Films with (110) faces: net spin moment per atom and work function

This table holds net spin moment per atom and work function for 13 films with (110) faces, each obtained from PBE calculations run in GPAW.

| crystal | crystal structure | film | net moment per atom (μB) | work function (eV) |
|---|---|---|---|---|
| Mn3Si(110) | Fm-3m | 8.0 Å | 0.910 | 4.63 |
| FeCoNi2(110) | Pmm2 | 4.1 Å | 1.539 | 4.93 |
| Fe2Co(110) | Cmme | 4.6 Å | 2.413 | 4.33 |
| FePd(110) | P4/mmm | 7.7 Å | 1.723 | 4.54 |
| Fe2CoAg(110) | Pmmm | 4.3 Å | 1.909 | 4.49 |
| Fe2NiRu(110) | – | 8 Å, Ni at the surface | 1.932 | 4.61 |
| Fe2RuOs(110) | – | 8 Å, Os at the surface | 1.234 | 4.85 |
| NiAu2Pd(110) | P4/mmm | 8.3 Å | 0.194 | 5.16 |
| Ga2Fe3Co5(110) | – | 10 Å, Ga at the surface | 1.512 | 4.63 |
| Al2CoRh(110) | P4/mmm | 6.2 Å | 0.106 | 4.79 |
| Fe2CoNi(110) | P4/mmm | 5.4 Å | 1.976 | 4.65 |
| MnO(110) | rock salt | 9.4 Å | 2.366 | 3.46 |
| FeRu(110) | CsCl type | 4.2 Å | 1.365 | 4.75 |

Of all entries, Fe2Co(110) reaches the largest net spin moment per atom (2.413 μB), while Al2CoRh(110) has the smallest (0.106 μB). The work function and the net spin moment per atom tend to move in opposite directions across the table. Counterexample: FeCoNi2(110), work function 4.93 eV, net spin moment per atom 1.539 μB, against Mn3Si(110), work function 4.63 eV, net spin moment per atom 0.910 μB. The work function is larger for FeCoNi2(110), the net spin moment per atom larger. Fe2CoNi(110) and FePd(110) also go against the tendency. The work function of Fe2CoNi(110) is larger, 4.65 eV compared with 4.54 eV, while the net spin moment per atom of Fe2CoNi(110) is larger, 1.976 μB compared with 1.723 μB for FePd(110). Mean net spin moment per atom: 1.734 μB for the 9 entries that contain iron, 0.894 μB for the rest.